The table below lists the density of states near the Fermi level, maximum shift of a host atom, defect formation energy and outward shift of the neighbours of 7 point defects in crystals that contain silicon. All values were calculated with PBE in VASP 6.6.1.

| crystal | crystal structure | defect | DOS within 0.4 eV of the Fermi level (states/eV per atom) | max. shift of a host atom (Å) | defect formation energy (eV) | mean outward shift of neighbours (Å) |
|---|---|---|---|---|---|---|
| Co3NiSi8 | Pm-3m | Ni-on-Si antisite, cell of 24 atoms | 0.409 | 0.0 | 1.02 | 0.033 |
| WMo3Si4Ge4 | P4mm | W-on-Mo antisite (next to 5 Ge and 5 Si), cell of 24 atoms | 0.203 | 0.0 | 0.56 | 0.002 |
| Si3Ge4Sn | R3m | Si-on-Sn antisite, cell of 32 atoms | 0.060 | 0.2 | -0.30 | -0.161 |
| Ti6Si2B | P-62m | Ti vacancy (11-fold site), cell of 26 atoms | 0.901 | 0.2 | 3.64 | -0.050 |
| Ti5Nb3Si8 | Cmmm | Ti vacancy (site 3 of 3), cell of 31 atoms | 0.662 | 0.2 | 2.04 | -0.079 |
| ZrTiSi4 | F222 | Zr vacancy, cell of 35 atoms | 0.428 | 0.2 | 3.85 | -0.099 |
| ZrTi3Si8 | C222 | Si-on-Ti antisite (site 2 of 2), cell of 24 atoms | 0.427 | 0.3 | 4.19 | 0.053 |

Among these crystals, the Ti vacancy in Ti6Si2B reaches the highest density of states near the Fermi level. The crystal with the lowest density of states near the Fermi level is the Si-on-Sn antisite in Si3Ge4Sn. The defect formation energy and the density of states near the Fermi level mostly rise together in this table.

The Si-on-Ti antisite in ZrTi3Si8 and the Ti vacancy in Ti6Si2B form an exception. The defect formation energy of the Si-on-Ti antisite in ZrTi3Si8 (4.19 eV) is higher than that of the Ti vacancy in Ti6Si2B (3.64 eV). Even so, the density of states near the Fermi level of the Si-on-Ti antisite in ZrTi3Si8 (0.427 states/eV per atom) is lower than that of the Ti vacancy in Ti6Si2B (0.901 states/eV per atom). A mean density of states near the Fermi level of 0.605 states/eV per atom holds for the 4 crystals that contain titanium. The rest have a mean of 0.224 states/eV per atom.

All defects considered here carry no charge. Their energies are given for exchange of atoms with the pure elements.